The table below lists the surface energy and density of states near the Fermi level of 6 films that contain aluminium, all calculated with AM05 in SIESTA 5.4.2.

| crystal | crystal structure | film | surface energy (J/m²) | DOS within 0.2 eV of the Fermi level (states/eV per atom) |
|---|---|---|---|---|
| Zr3Al(0001) | P6_3/mmc | 5.0 Å | 1.912 | 1.850 |
| AlCoRh(11-20) | P3m1 | 6.7 Å | 2.366 | 1.124 |
| AlRu(110) | CsCl type | 6.3 Å | 2.624 | 0.899 |
| Y2AlNi2(100) | Immm | 6.2 Å | 1.673 | 0.852 |
| Al3Ni2(10-11) | R-3m | 9.5 Å | 1.771 | 0.593 |
| ZnAl4Cu(100) | I422 | 6.2 Å | 1.301 | 0.268 |

There is a tendency, rather than a strict rule, for a higher density of states near the Fermi level to accompany a higher surface energy. The trend does not hold for Zr3Al(0001) and AlRu(110). Although the density of states near the Fermi level of Zr3Al(0001) is higher (1.850 states/eV per atom against 0.899 states/eV per atom), its surface energy of 1.912 J/m² is lower than the 2.624 J/m² of AlRu(110). The surface energy ranges from 1.301 J/m² for ZnAl4Cu(100) up to 2.624 J/m² for AlRu(110).